**Formation energy, volume per atom and minimum direct gap across crystals of space group P3m1 that contain sulfur**

Calculated formation energy, volume per atom and minimum direct gap for 11 crystals of space group P3m1 that contain sulfur follow. Method: r2SCAN, program: VASP. The mass column is derived from the formula alone.

| crystal | mean atomic mass (u) | formation energy (eV/atom) | volume per atom (Å³) | minimum direct gap (eV) |
|---|---|---|---|---|
| Zn3Cd3SeS5 | 64.4 | -0.8383 | 22.959 | 1.7 |
| MgZn5Se3S3 | 57.0 | -1.0122 | 21.665 | 2.2 |
| LiScS2 | 29.0 | -2.0123 | 19.543 | 2.9 |
| Cd6TeSeS4 | 84.1 | -0.7234 | 27.526 | 0.3 |
| SrHfS3 | 72.5 | -1.8378 | 23.446 | 1.8 |
| MgZn2Se2S | 57.5 | -0.8788 | 18.431 | 1.0 |
| HgPb3S4 | 118.8 | -0.3899 | 32.499 | 1.1 |
| Mg4Se3S | 45.8 | -1.5149 | 25.247 | 3.5 |
| MgCd2Hg3S6 | 86.9 | -0.6325 | 25.305 | 0.6 |
| BaHfS3 | 82.4 | -1.8002 | 25.335 | 1.9 |
| CaHfS3 | 62.9 | -1.8087 | 21.998 | 1.6 |

The table shows mean atomic mass falling as minimum direct gap rises. Crystals with a larger minimum direct gap mostly have a lower mean atomic mass. BaHfS3 and MgZn2Se2S go against this tendency. BaHfS3 has the larger minimum direct gap (1.9 eV against 1.0 eV), yet its mean atomic mass is higher: 82.4 u against 57.5 u. In the series CaHfS3 1.6 eV, SrHfS3 1.8 eV, BaHfS3 1.9 eV, each step down the group gives a higher value of minimum direct gap.